### Overview of the calculated mean nearest-neighbour distance and surface energy of films with (10-10) faces

The table lists the calculated mean nearest-neighbour distance and surface energy of 17 films with (10-10) faces. All values were obtained with r2SCAN in the unnamed plane-wave code.

| crystal | crystal structure | film | mean nearest-neighbour distance (Å) | surface energy (J/m²) |
|---|---|---|---|---|
| BN(10-10) | wurtzite | 11.0 Å | 1.508 | 2.2 |
| Ti3CN2(10-10) | P-3m1 | 5.2 Å | 1.927 | 3.2 |
| ZrTa2C3(10-10) | P-3m1 | 5.5 Å | 2.030 | 3.8 |
| InN(10-10) | wurtzite | 12.4 Å | 2.112 | 1.4 |
| TaMo3N4(10-10) | P-3m1 | 7.4 Å | 2.123 | 2.3 |
| ZrO(10-10) | P-62m | 7.6 Å | 2.184 | 2.4 |
| ZrN(10-10) | NiAs type | 5.5 Å | 2.202 | 2.1 |
| Ti2GaC(10-10) | P6_3/mmc | 10.5 Å | 2.240 | 2.7 |
| VP(10-10) | NiAs type | 13.4 Å | 2.351 | 1.8 |
| MgSc2N(10-10) | P6_3/mmc | 11.1 Å | 2.401 | 1.5 |
| NbS(10-10) | NiAs type | 16.9 Å | 2.463 | 0.8 |
| CoCuSn2(10-10) | P-3m1 | 6.9 Å | 2.499 | 1.1 |
| TiPdGe(10-10) | P-62m | 7.6 Å | 2.544 | 1.7 |
| ZrS(10-10) | NiAs type | 8.7 Å | 2.547 | 1.3 |
| KBiS2(10-10) | R-3m | 10.8 Å | 2.719 | 0.6 |
| CaGa2(10-10) | P6_3/mmc | 15.3 Å | 2.788 | 1.5 |
| CsIBr2(10-10) | R-3m | 14.8 Å | 2.970 | 0.1 |

Where the surface energy is higher, the mean nearest-neighbour distance is mostly smaller. An exception to this trend is CaGa2(10-10): its surface energy is higher than that of NbS(10-10) (1.5 J/m² vs 0.8 J/m²), yet its mean nearest-neighbour distance is larger (2.788 Å vs 2.463 Å).